## Table of volume per atom, formation energy and band gap for crystals of space group P4_2/mnm

For 9 crystals of space group P4_2/mnm, the volume per atom, formation energy and band gap were calculated with PBEsol in Quantum ESPRESSO. The results follow.

| crystal | volume per atom (Å³) | formation energy (eV/atom) | band gap (eV) |
|---|---|---|---|
| V2MoO6 | 9.942 | -2.2984 | 0.0 |
| Nb2MoO6 | 11.375 | -2.4009 | 0.0 |
| NbO2 | 11.648 | -2.6177 | 0.0 |
| Ta2PdO6 | 11.883 | -2.2237 | 0.0 |
| MgBi2O6 | 12.908 | -1.2684 | 0.0 |
| PdF2 | 13.460 | -1.0162 | 0.0 |
| BiO2 | 15.400 | -0.9724 | 0.0 |
| V2MoS6 | 17.158 | -0.7660 | 0.0 |
| V2MoSe6 | 20.029 | -0.4816 | 0.0 |

The largest volume per atom in the table belongs to V2MoSe6 (20.029 Å³), the smallest to V2MoO6 (9.942 Å³). Where the formation energy is higher, the volume per atom is mostly larger too.

The trend does not hold for V2MoO6 against NbO2. Although V2MoO6 has a higher formation energy, -2.2984 eV/atom compared with -2.6177 eV/atom, its volume per atom of 9.942 Å³ is smaller than the 11.648 Å³ of NbO2. Replacing one element by the next member of its group raises the volume per atom at each step: V2MoO6 9.942 Å³, V2MoS6 17.158 Å³, V2MoSe6 20.029 Å³.

With PBEsol, calculated band gaps tend to fall below the measured values.